Densities of states near the Fermi level of crystals that contain indium

Let's look at 13 crystals that contain indium. We use VASP with TPSS to calculate their densities of states near the Fermi level, and the table sums them up. We take the crystal structures as relaxed beforehand with PBE, and compute everything here on top of them. The mean atomic mass in the table doesn't come from the calculations. We get it straight from the formula.

```json
[
  {"crystal": "InPt6Sb", "structure": "P4/mmm", "mean atomic mass (u)": 175.88, "DOS within 0.2 eV of the Fermi level (states/eV per atom)": 0.37},
  {"crystal": "InAuSn", "structure": "P3m1", "mean atomic mass (u)": 143.50, "DOS within 0.2 eV of the Fermi level (states/eV per atom)": 0.42},
  {"crystal": "InAgSn", "structure": "P3m1", "mean atomic mass (u)": 113.80, "DOS within 0.2 eV of the Fermi level (states/eV per atom)": 0.44},
  {"crystal": "InAg4", "structure": "Ccce", "mean atomic mass (u)": 109.26, "DOS within 0.2 eV of the Fermi level (states/eV per atom)": 0.28},
  {"crystal": "GaIn4Sb4As", "structure": "R3m", "mean atomic mass (u)": 109.10, "DOS within 0.2 eV of the Fermi level (states/eV per atom)": 0.04},
  {"crystal": "In5Sb4N", "structure": "R3m", "mean atomic mass (u)": 107.51, "DOS within 0.2 eV of the Fermi level (states/eV per atom)": 0.18},
  {"crystal": "In3Cu3Sb2", "structure": "Pmm2", "mean atomic mass (u)": 97.33, "DOS within 0.2 eV of the Fermi level (states/eV per atom)": 0.39},
  {"crystal": "In3Co2Ni", "structure": "P-3m1", "mean atomic mass (u)": 86.84, "DOS within 0.2 eV of the Fermi level (states/eV per atom)": 0.42},
  {"crystal": "GaInAs2", "structure": "R-3m", "mean atomic mass (u)": 83.60, "DOS within 0.2 eV of the Fermi level (states/eV per atom)": 0.57},
  {"crystal": "GaIn2As2N", "structure": "Imm2", "mean atomic mass (u)": 77.20, "DOS within 0.2 eV of the Fermi level (states/eV per atom)": 0.11},
  {"crystal": "Zr2InS3", "structure": "P-3m1", "mean atomic mass (u)": 65.57, "DOS within 0.2 eV of the Fermi level (states/eV per atom)": 0.49},
  {"crystal": "RbInCuN2", "structure": "P-4m2", "mean atomic mass (u)": 58.37, "DOS within 0.2 eV of the Fermi level (states/eV per atom)": 0.90},
  {"crystal": "InB3P4", "structure": "R3m", "mean atomic mass (u)": 33.89, "DOS within 0.2 eV of the Fermi level (states/eV per atom)": 0.20}
]
```

Of all these crystals, GaIn4Sb4As shows the lowest density of states near the Fermi level at 0.04 states/eV per atom, while RbInCuN2 reaches 0.90 states/eV per atom, the highest density of states near the Fermi level here. Knowing the density of states near the Fermi level of a crystal here tells us little about its mean atomic mass.